Crystals that contain germanium: band gaps

Calculated band gaps for 10 crystals that contain germanium follow. Method: LAK, program: VASP. Structures were relaxed beforehand with PBEsol. Mean atomic mass follows directly from composition and needs no calculation.

| crystal | mean atomic mass (u) | band gap (eV) |
|---|---|---|
| Si2GeSnO8 (C2) | 31.29 | 4.1 |
| Ge2N2O (Cmc2_1) | 37.85 | 3.6 |
| HfSi4GeN8 (P1) | 33.97 | 3.3 |
| SiGeSn2O8 (Pmmm) | 38.84 | 2.2 |
| SiGe2 (P3m1) | 57.78 | 0.9 |
| FeRhGe (P-62m) | 77.13 | 0.0 |
| Hf2Nb2Si3Ge (Pm) | 87.46 | 0.0 |
| Nb2Ge3C5 (R3m) | 46.38 | 0.0 |
| Ge3C (P3m1) | 57.48 | 0.0 |
| LaCd2Ge2 (P-3m1) | 101.80 | 0.0 |

For the 3 crystals that contain oxygen, the mean band gap comes to 3.3 eV. The other crystals give 0.6 eV. As a rule, the mean atomic mass is lower in crystals whose band gap is larger. An exception: SiGe2 has a larger band gap than Nb2Ge3C5 (0.9 eV, 0.0 eV), while its mean atomic mass of 57.78 u is higher than the 46.38 u of Nb2Ge3C5.